### Films that contain phosphorus, calculated band gap, surface energy, mean nearest-neighbour distance and work function

For 11 films that contain phosphorus, band gap, surface energy, mean nearest-neighbour distance and work function were calculated with PBE, using VASP.

```json
[
  {"crystal": "Mo2AsP(010)", "crystal structure": "Pmc2_1", "film": "19.2 Å", "band gap (eV)": 0.0, "surface energy (J/m²)": 2.158, "mean nearest-neighbour distance (Å)": 2.46, "work function (eV)": 3.52},
  {"crystal": "LaP(001)", "crystal structure": "rock salt", "film": "9.1 Å", "band gap (eV)": 0.0, "surface energy (J/m²)": 0.597, "mean nearest-neighbour distance (Å)": 2.96, "work function (eV)": 3.70},
  {"crystal": "BaMn2P2(101)", "crystal structure": "I4/mmm", "film": "10.9 Å", "band gap (eV)": 0.0, "surface energy (J/m²)": 1.111, "mean nearest-neighbour distance (Å)": 2.45, "work function (eV)": 3.83},
  {"crystal": "LaY3P4(100)", "crystal structure": "I4/mmm", "film": "11.6 Å", "band gap (eV)": 0.0, "surface energy (J/m²)": 0.648, "mean nearest-neighbour distance (Å)": 2.82, "work function (eV)": 3.83},
  {"crystal": "HfMoP(10-10)", "crystal structure": "P-62m", "film": "18.0 Å", "band gap (eV)": 0.0, "surface energy (J/m²)": 2.220, "mean nearest-neighbour distance (Å)": 2.56, "work function (eV)": 3.90},
  {"crystal": "LuScP2(110)", "crystal structure": "P4/mmm", "film": "5.4 Å", "band gap (eV)": 0.0, "surface energy (J/m²)": 0.741, "mean nearest-neighbour distance (Å)": 2.66, "work function (eV)": 4.11},
  {"crystal": "RuMoP(10-10)", "crystal structure": "P-62m", "film": "5.2 Å", "band gap (eV)": 0.0, "surface energy (J/m²)": 2.498, "mean nearest-neighbour distance (Å)": 2.38, "work function (eV)": 4.21},
  {"crystal": "MnNiP(010)", "crystal structure": "Pnma", "film": "6.9 Å", "band gap (eV)": 0.0, "surface energy (J/m²)": 1.692, "mean nearest-neighbour distance (Å)": 2.26, "work function (eV)": 4.60},
  {"crystal": "GaBP2(100)", "crystal structure": "P-4m2", "film": "12.3 Å", "band gap (eV)": 0.0, "surface energy (J/m²)": 0.825, "mean nearest-neighbour distance (Å)": 2.11, "work function (eV)": 4.78},
  {"crystal": "PdP2(100)", "crystal structure": "C2/c", "film": "8.8 Å", "band gap (eV)": 0.0, "surface energy (J/m²)": 0.930, "mean nearest-neighbour distance (Å)": 2.25, "work function (eV)": 5.11},
  {"crystal": "B6As2PN3(10-10)", "crystal structure": "P31m", "film": "4.5 Å", "band gap (eV)": 0.0, "surface energy (J/m²)": -0.222, "mean nearest-neighbour distance (Å)": 1.62, "work function (eV)": 5.27}
]
```

Crystals with a larger work function mostly have a smaller mean nearest-neighbour distance. LaY3P4(100) does not fit this trend. Its work function is larger than that of Mo2AsP(010) (3.83 eV against 3.52 eV), yet its mean nearest-neighbour distance is larger (2.82 Å against 2.46 Å). Of all crystals here, LaP(001) has the largest mean nearest-neighbour distance and B6As2PN3(10-10) the smallest.